Results for crystals that contain antimony: volume per atom and density of states near the Fermi level

The calculations used PW91 as implemented in SIESTA. They were carried out for 8 crystals that contain antimony. The table gives the resulting volume per atom and density of states near the Fermi level.

```
crystal        structure  volume per atom (Å³)  DOS within 0.2 eV of the Fermi level (states/eV per atom)
Ba2Sb             I4/mmm                 43.01                                                      0.552
In2B3Sb4P            R3m                 22.82                                                      0.359
Ga3In2Sb4P           R3m                 31.13                                                      0.084
B2SbN                R3m                 12.51                                                      0.185
B2SbN              P-4m2                 12.29                                                      0.348
MnNiSb      half-Heusler                 17.38                                                      0.270
LiReBiSb          I4/mmm                 22.61                                                      0.703
TiNiSb      half-Heusler                 17.69                                                      1.121
```

In this table, the volume per atom does not follow the density of states near the Fermi level in any clear way.